This table gives calculated formation energy, volume per atom and minimum direct gap for 11 crystals that contain zirconium. The calculations used optB88-vdW and were run in CP2K 2026.2. Mean atomic masses were taken from the formulas rather than calculated.

\begin{tabular}{lrrrr}
\hline
crystal & formation energy (eV/atom) & volume per atom (Å³) & mean atomic mass (u) & minimum direct gap (eV) \\
\hline
ZrCl4 (C2/c) & -2.10 & 26.8 & 47 & 3.3 \\
ZrCl4 (P2/c) & -2.12 & 26.9 & 47 & 3.5 \\
ZrHfTi2S8 (P3m1) & -1.69 & 21.0 & 52 & 0.4 \\
ZrHfTi2S8 (P2/m) & -1.69 & 21.0 & 52 & 0.3 \\
ZrHfS4 (P2/m) & -1.85 & 22.5 & 66 & 1.0 \\
ZrHfS4 (C2/m) & -1.87 & 22.2 & 66 & 0.8 \\
ZrPtS4 (C2/m) & -1.12 & 21.0 & 69 & 0.7 \\
ZrSnSe2S2 (P3m1) & -0.99 & 25.2 & 72 & 1.3 \\
ZrSn2Se3S3 (Cm) & -0.73 & 25.6 & 74 & 0.5 \\
ZrHfSe2S2 (Cm) & -1.61 & 24.2 & 82 & 0.6 \\
ZrI4 (P2/c) & -1.39 & 41.9 & 120 & 1.9 \\
\hline
\end{tabular}

- The volume per atom mostly goes up with the minimum direct gap.
- ZrHfS4 (P2/m) and ZrSn2Se3S3 are an exception. ZrHfS4 (P2/m) has a larger minimum direct gap than ZrSn2Se3S3 (1.0 eV and 0.5 eV), but a smaller volume per atom (22.5 Å³ and 25.6 Å³).
- In the table, 8 crystals contain sulfur. Their mean minimum direct gap is 0.7 eV, compared with 2.9 eV for the rest.